### Calculated maximum instantaneous d-shell moment, Sommerfeld coefficient and quasiparticle mass enhancement for crystals of space group P-3m1

The table lists maximum instantaneous d-shell moment, Sommerfeld coefficient and quasiparticle mass enhancement for 6 crystals of space group P-3m1, calculated with PBEsol+DMFT in w2dynamics. Structures were relaxed beforehand with r2SCAN+D3(BJ). The calculations assume a paramagnet at 600 K. The mean atomic mass column comes from the formula alone.

| crystal | max. instantaneous moment of a d shell (μB) | Sommerfeld coefficient γ (mJ/(K²·mol of atoms)) | mass enhancement | mean atomic mass (u) |
|---|---|---|---|---|
| TaMoS4 | 1.74 | 0.979 | 1.0 | 67.5 |
| TaNbS4 | 1.69 | 2.185 | 1.1 | 67.0 |
| NbSn3S8 | 1.66 | 1.513 | 1.2 | 58.8 |
| V3SnSe8 | 2.00 | 3.721 | 1.8 | 75.3 |
| Zr2TiVS8 | 1.90 | 3.534 | 1.8 | 44.8 |
| VSn3Se8 | 2.10 | 3.783 | 2.0 | 86.6 |

In most cases a crystal with a larger quasiparticle mass enhancement also has a larger Sommerfeld coefficient. NbSn3S8 is an exception: its quasiparticle mass enhancement is larger than that of TaNbS4 (1.2 against 1.1), yet its Sommerfeld coefficient is smaller (1.513 mJ/(K²·mol of atoms) against 2.185 mJ/(K²·mol of atoms)). Mean quasiparticle mass enhancement: 1.9 for the 3 crystals that contain vanadium, 1.1 for the rest.